For 10 crystals that contain sulfur, the effective electron mass and formation energy were calculated with PBEsol using the unnamed plane-wave code, and the table gives the results.

```
crystal      structure  electron mass (mₑ)  formation energy (eV/atom)
MgZn4S3O2         Imm2                 0.2                      -1.188
Na2CuPS4           I-4                 0.3                      -0.704
Al2CuAsS2        I-4m2                 0.3                      -0.669
Zn6Te2SeS3        Pmm2                 0.1                      -0.613
AlAuSeS     I2_12_12_1                 0.1                      -0.518
GaIn3Te2S4          Cm                 0.2                      -0.488
NbAsS4             I-4                 0.8                      -0.343
Ga4SiGeS2          I-4                 0.1                      -0.289
Ag5PS4I2          Amm2                 0.2                      -0.223
Au4SO            P-43m                 0.5                       0.027
```

At 0.027 eV/atom, the formation energy of Au4SO is the highest in the set, and at -1.188 eV/atom, that of MgZn4S3O2 is the lowest. No clear link between the formation energy and the effective electron mass appears in these data.